For 6 point defects in crystals that contain bismuth I calculated the maximum atomic spin moment, maximum gap near the Fermi level, distance to the site's neighbours and change in volume per atom with PBE+D3(BJ), using VASP 6.6.1, and the following table sets out the results.

\begin{tabular}{lrrrrrr}
\hline
crystal & crystal structure & defect & max. spin moment of an atom (μB) & max. gap near the Fermi level (eV) & mean distance to neighbours (Å) & change in volume (\%) \\
\hline
BiIO & P4/nmm & Ti-doped, cell of 24 atoms & 0.77 & 1.5 & 2.02 & -2.2 \\
BiSbBr6 & R3 & Si-doped, cell of 32 atoms & 0.25 & 1.1 & 2.58 & -2.5 \\
CuBiSCl2 & Cmcm & 25\% Zr & 0.52 & 0.5 & 2.67 & -2.3 \\
BiSCl & Pnma & Ge-doped, cell of 24 atoms & 0.25 & 1.1 & 2.68 & -0.8 \\
BiSbTeSe2 & R3m & Ti-doped, cell of 35 atoms & 0.60 & 0.7 & 2.74 & -1.4 \\
BiSBr & Pnma & Cd-doped, cell of 24 atoms & 0.30 & 1.6 & 2.76 & -0.7 \\
\hline
\end{tabular}

- If I compare two crystals from the table, the one with the larger distance to the site's neighbours more often than not has the larger change in volume per atom.
- I would point to Si-doped BiSbBr6 and Ti-doped BiIO as a case that goes against this. Although Si-doped BiSbBr6 has the larger distance to the site's neighbours (2.58 Å, compared with 2.02 Å), its change in volume per atom (-2.5 %) is smaller than that of Ti-doped BiIO (-2.2 %).
- Splitting the table into the 3 crystals that contain sulfur and the rest, I find mean values of distance to the site's neighbours of 2.70 Å and 2.45 Å.
- I find the largest distance to the site's neighbours for Cd-doped BiSBr, at 2.76 Å, and the smallest for Ti-doped BiIO, at 2.02 Å.